# Formation energy, density and mean nearest-neighbour distance computed for a set of crystals that contain thorium

For 13 crystals that contain thorium, the formation energy, density and mean nearest-neighbour distance were calculated with SevenNet-0 using SevenNet 0.13.0, and the results are given below.

| crystal | structure | formation energy (eV/atom) | density (g/cm³) | mean nearest-neighbour distance (Å) |
|---|---|---|---|---|
| ThCs2F6 | P-62m | -3.56 | 5.63 | 2.5135 |
| Th2Ag | I4/mcm | -0.08 | 11.20 | 3.1237 |
| ThB12 | Fm-3m | -0.30 | 5.46 | 1.8360 |
| ThCo2Ge2 | P4/nmm | -0.65 | 9.86 | 2.5533 |
| ThZr2O6 | P-31m | -3.47 | 6.44 | 2.1519 |
| ThWB4 | Cmmm | -0.61 | 11.10 | 2.0588 |
| ThFePb | P-62m | -0.11 | 12.28 | 2.8758 |
| ThRu2Ge2 | I4/mmm | -0.72 | 10.37 | 2.6305 |
| ThNi2Ge2 | P4/nmm | -0.74 | 9.71 | 2.5568 |
| Th4Se3SO4 | I4mm | -2.97 | 9.16 | 2.6387 |
| ThK2F6 | P-62m | -3.60 | 4.73 | 2.4287 |
| Th3FePt2Pb3 | P-6 | -0.53 | 13.56 | 2.9480 |
| ThMoB4 | Cmmm | -0.64 | 8.99 | 2.0616 |

A higher density generally went together with a larger mean nearest-neighbour distance. ThWB4 was an exception when compared with ThCs2F6. Its density was higher, 11.10 g/cm³ against 5.63 g/cm³, and yet its mean nearest-neighbour distance was smaller, 2.0588 Å against 2.5135 Å. A similar density did not mean a similar mean nearest-neighbour distance: Th2Ag and ThWB4 had 11.20 g/cm³ and 11.10 g/cm³, yet 3.1237 Å and 2.0588 Å. Th2Ag had the largest mean nearest-neighbour distance in the table (3.1237 Å), and ThB12 had the smallest mean nearest-neighbour distance (1.8360 Å).